## Computed values of change in volume per atom and distance to the site's neighbours for point defects in crystals that contain tungsten

For each of 13 point defects in crystals that contain tungsten, we calculated the change in volume per atom and distance to the site's neighbours with PET-OMAD-S, using UPET, and the results are collected in the table below.

| crystal | crystal structure | defect | change in volume (%) | mean distance to neighbours (Å) |
|---|---|---|---|---|
| HfWO5 | Pm | N-doped, cell of 28 atoms | 1.1 | 1.772 |
| W2MoSi4Ge2 | C2 | As-doped, cell of 27 atoms | 0.8 | 2.681 |
| W3MoSi7Ge | Pm | 7.14% Al | 0.7 | 2.648 |
| W7Mo | P-4m2 | 14.3% Zr | 3.2 | 2.959 |
| WMo3 | Immm | 6.67% Ta | 0.6 | 2.739 |
| Ta3Al2W3 | R32 | 25% Si | -1.0 | 2.792 |
| W | bcc | Mo-doped, cell of 32 atoms | -0.1 | 2.730 |
| Ta2WMo2 | I4mm | 10% Pb | 1.2 | 2.857 |
| WN | WC type | 3.7% B | 0.3 | 2.194 |
| NbAl6W | P4/mmm | 4.17% Zn | -0.1 | 2.788 |
| W2MoN3 | P-62c | Sn-doped, cell of 36 atoms | 2.0 | 2.370 |
| ZrAlWC | P-6m2 | Ta-doped, cell of 32 atoms | -1.0 | 2.167 |
| TaWMo2P4 | Pmm2 | 12.5% B | -2.6 | 2.405 |

Of all the crystals in the table, W7Mo with 14.3% Zr has the largest change in volume per atom, at 3.2 %, and TaWMo2P4 with 12.5% B the smallest change in volume per atom, at -2.6 %. The distance to the site's neighbours and the change in volume per atom seem to vary independently in this set of crystals, with no clear pattern linking them. Although the distance to the site's neighbours is almost equal for Sn-doped W2MoN3 (2.370 Å) and TaWMo2P4 with 12.5% B (2.405 Å), their change in volume per atom differs clearly, 2.0 % against -2.6 %. It helps to split the table in two. Of the crystals, 3 contain tantalum, and their mean change in volume per atom is -0.8 %, whereas the other crystals have a mean of 0.8 %.